Using VASP at the PBEsol level, we obtained the maximum gap near the Fermi level, change in volume per atom and distance to the site's neighbours of 12 point defects in crystals that contain zinc, as listed below.

| crystal | crystal structure | defect | max. gap near the Fermi level (eV) | change in volume (%) | mean distance to neighbours (Å) |
|---|---|---|---|---|---|
| MgZn2O3 | Imm2 | 10% Al, +1% biaxial strain in the (100) plane | 1.39 | 0.0 | 1.805 |
| ZrZnO3 | R3c | Al-doped, cell of 40 atoms | 3.62 | 0.0 | 1.876 |
| ZnSiO3 | R32 | 12.5% Al | 3.26 | 0.6 | 1.919 |
| MgZnCdO3 | P3m1 | Ga-doped, cell of 24 atoms | 0.78 | 1.0 | 2.059 |
| ZnS | zinc blende | 12.5% P | 1.72 | 0.2 | 2.294 |
| ZnSnBi2O6 | R3 | As-doped, cell of 40 atoms | 2.98 | 0.7 | 2.296 |
| Mg2ZnO3 | I4/mmm | P-doped, cell of 30 atoms | 1.85 | 6.0 | 2.305 |
| Mg7ZnO8 | P2/m | P-doped, cell of 32 atoms | 1.43 | 6.7 | 2.329 |
| ZnCdSe2 | P3m1 | P-doped, cell of 36 atoms | 0.53 | -0.9 | 2.425 |
| MgZnSe2 | R3m | 25% P | 1.01 | -2.2 | 2.501 |
| Zn2TeSe | P-4m2 | 25% Sb | 0.43 | -0.4 | 2.571 |
| Zn5SeS4 | R3m | 25% Cl | 0.27 | 6.3 | 2.625 |

In the present data, change in volume per atom and maximum gap near the Fermi level vary largely independently of each other. At 6.7 %, the change in volume per atom of P-doped Mg7ZnO8 is the largest in the table. That of MgZnSe2 with 25% P, -2.2 %, is the smallest.